### Crystals of space group Pm-3m: calculated Young's modulus and longitudinal speed of sound

This screening covered 6 crystals of space group Pm-3m. Their Young's modulus and longitudinal speed of sound were computed with MACE-MPA-0 in MACE 0.3.16 and are collected in the table.

```
crystal  Young's modulus (GPa)  longitudinal speed of sound (km/s)
AlNi3C                   179.8                                 6.4
LiNi3C                   173.6                                 6.5
V3InN4                   172.8                                 6.8
Ca3PbO                    96.2                                 4.7
Ge4Se3S                   85.7                                 4.5
Cd3PbS4                   75.3                                 4.0
```

In this set, a higher longitudinal speed of sound generally comes with a higher Young's modulus, although the relation is not strict. The rule does not hold for every pair. Although V3InN4 has the higher longitudinal speed of sound (6.8 km/s, compared with 6.4 km/s for AlNi3C), its Young's modulus of 172.8 GPa is lower than the 179.8 GPa of AlNi3C. At the two ends of the Young's modulus range stand AlNi3C, at the top with 179.8 GPa, and Cd3PbS4, at the bottom with 75.3 GPa.